The table below lists ionisation energy and band gap for 12 films that contain tin, calculated with HSE06@PBE in GPAW. Before these calculations, the structures were relaxed with PBE, which is not the method used here.

| crystal | crystal structure | film | ionisation energy (eV) | band gap (eV) |
|---|---|---|---|---|
| Si2SnO6(001) | C2/c | 10.2 Å | 8.66 | 3.04 |
| HfSnO4(100) | P-42_1m | 4.8 Å | 9.04 | 3.89 |
| SnS(010) | Pnma | 8.0 Å | 5.45 | 1.57 |
| Tl2SnCl6(111) | Fm-3m | 11.9 Å | 8.26 | 3.81 |
| BaAg2SnS4(001) | I222 | 4.2 Å | 6.52 | 3.02 |
| GeSn2Te2Se(010) | P2_1/m | 8.7 Å | 4.81 | 0.96 |
| SnSeS(110) | Imma | 10.8 Å | 6.42 | 1.29 |
| Cs2SnI4Br2(101) | I4/mmm | 13.6 Å | 6.33 | 1.40 |
| SnF2(001) | P4_12_12 | 8.5 Å | 6.59 | 4.84 |
| SnS2(110) | Fd-3m | 10.5 Å | 6.64 | 1.74 |
| Cs2SnI6(111) | Fm-3m | 13.9 Å | 6.36 | 1.20 |
| Cs2SnCl6(100) | Fm-3m | 11.4 Å | 8.17 | 3.98 |

The data show that a larger band gap is usually found alongside a higher ionisation energy. Compared with SnF2(001), Si2SnO6(001) has a higher ionisation energy, 8.66 eV against 6.59 eV. Its band gap, however, is smaller: 3.04 eV against 4.84 eV. The ionisation energy of SnF2(001) is 6.59 eV and that of SnS2(110) is 6.64 eV, almost equal. Their band gap, however, differs clearly: 4.84 eV against 1.74 eV.